For 7 crystals of two elements, mean nearest-neighbour distance and density as calculated with PBE+D2 using ABINIT. Mean atomic mass comes from the formula alone.

```
crystal     structure  mean atomic mass (u)  mean nearest-neighbour distance (Å)  density (g/cm³)
CaS         rock salt                    36                               2.8395              2.6
ZrCl4            P2/c                    47                               2.4015              2.7
Rb2S     antifluorite                    68                               3.3299              3.0
Rb2Se    antifluorite                    83                               3.4562              3.3
SiGe            P-3m1                    50                               2.3810              4.0
BeSe         wurtzite                    44                               2.2273              4.3
GaN         rock salt                    42                               2.1235              7.3
```

Crystals with a larger mean nearest-neighbour distance mostly have a lower density. Against the trend, Rb2Se has a larger mean nearest-neighbour distance than CaS, 3.4562 Å against 2.8395 Å, while its density of 3.3 g/cm³ is higher than the 2.6 g/cm³ of CaS. Mean nearest-neighbour distance is largest for Rb2Se (3.4562 Å) and smallest for GaN (2.1235 Å).